The table holds 12 crystals that contain gold with their elastic constant C11 and bulk modulus, all calculated with SevenNet-0 using SevenNet 0.13.0.

| crystal | structure | C11 (GPa) | bulk modulus (GPa) |
|---|---|---|---|
| GaAuSn2O6 | R3 | 237.26 | 133.11 |
| ScGaAu2O4 | P-3m1 | 186.59 | 144.53 |
| AlAuPd6 | P4/mmm | 170.23 | 152.46 |
| InAu2Pd | I-4m2 | 143.21 | 128.13 |
| CrAu3 | Cu3Au type | 141.10 | 120.33 |
| InAgAu2 | I-4m2 | 114.47 | 101.56 |
| InAg2Au | P4/mmm | 106.75 | 90.30 |
| Cu5Au3Sb8 | P-3m1 | 100.76 | 82.30 |
| InAuPdSn | P3m1 | 85.94 | 79.24 |
| Ga2Au | antifluorite | 69.60 | 63.15 |
| FeAuSe2 | R3m | 48.78 | 36.04 |
| BaIn2AuGe | I4mm | 47.05 | 38.72 |

AlAuPd6 has the highest bulk modulus in the table (152.46 GPa), and FeAuSe2 has the lowest bulk modulus (36.04 GPa). On the whole the elastic constant C11 goes up with the bulk modulus, with some exceptions. AlAuPd6 and GaAuSn2O6 do not fit the trend: bulk modulus 152.46 GPa against 133.11 GPa, yet elastic constant C11 170.23 GPa against 237.26 GPa, so the elastic constant C11 of AlAuPd6 is lower.